**Calculated density and volume per atom of crystals of space group P-43m**

Calculated density and volume per atom for 9 crystals of space group P-43m. Method: r2SCAN. Code: unnamed code.

```
crystal    density (g/cm³)  volume per atom (Å³)
ZrHf3O8              9.509                 10.98
B4Sb3P               5.604                 16.28
Ga3In5Ni4            7.900                 17.83
Ga4As3N              5.538                 19.40
Ga3In5Ir4           10.852                 19.79
Ga3In5Pd4            8.279                 20.21
In4Sb3As             5.576                 33.48
Hg3PbTe4             7.088                 38.64
ZnPb3Te4             5.844                 42.53
```

No clear link between density and volume per atom in this table. For density we take the mean atomic mass and divide it by the volume per atom. In u and Å³, the factor 1.6605 converts this to g/cm³. Density is almost equal for B4Sb3P and In4Sb3As, at 5.604 g/cm³ and 5.576 g/cm³. But volume per atom is 16.28 Å³ for B4Sb3P and 33.48 Å³ for In4Sb3As. Density runs from 5.538 g/cm³ for Ga4As3N up to 10.852 g/cm³ for Ga3In5Ir4.